The maximum atomic spin moment, maximum gap near the Fermi level and defect formation energy of 13 point defects in crystals that contain gallium were obtained from PBEsol calculations performed with VASP and are collected in the table.

| crystal | crystal structure | defect | max. spin moment of an atom (μB) | max. gap near the Fermi level (eV) | defect formation energy (eV) |
|---|---|---|---|---|---|
| GaTe | – | Te-on-Ga antisite (site 2 of 3), sheet, cell of 36 atoms | 0.19 | 0.48 | 1.43 |
| YAl2GaN4 | P-42m | Y vacancy, cell of 31 atoms | 0.44 | 1.23 | 8.01 |
| Al2GaInO6 | R3 | In vacancy, cell of 39 atoms | 0.40 | 2.96 | 7.96 |
| Al2Ga3InN6 | Cm | Al vacancy (site 1 of 2), cell of 35 atoms | 0.42 | 1.27 | 9.13 |
| Li3Al2GaO6 | C2/m | Li-on-Al antisite, cell of 36 atoms | 0.22 | 4.96 | 6.91 |
| CrGaO3 | R32 | Ga-on-Cr antisite, cell of 40 atoms | 2.70 | 1.61 | 0.07 |
| AlGaTe2 | – | Ga-on-Te antisite (next to 3 Ga), sheet, cell of 36 atoms | 0.14 | 0.77 | 2.10 |
| GaInO3 | R32 | Ga vacancy, cell of 39 atoms | 0.28 | 1.64 | 9.40 |
| AlGa2N3 | I-4m2 | Ga vacancy, cell of 29 atoms | 0.43 | 1.90 | 7.57 |
| ScGaO3 | R3c | Sc vacancy, cell of 39 atoms | 0.40 | 3.48 | 13.53 |
| LaGaO3 | Imma | La vacancy, cell of 29 atoms | 0.39 | 3.44 | 12.76 |
| GaAl3N4 | Pm | N vacancy (site 1 of 4), cell of 31 atoms | 0.17 | 2.55 | 5.49 |
| Al3GaO6 | R3 | Al vacancy (site 3 of 3), cell of 39 atoms | 0.34 | 4.52 | 12.30 |

The maximum atomic spin moment and the defect formation energy appear to be unrelated within this set. All defects are neutral. Their energies are given for atoms exchanged with the pure elements.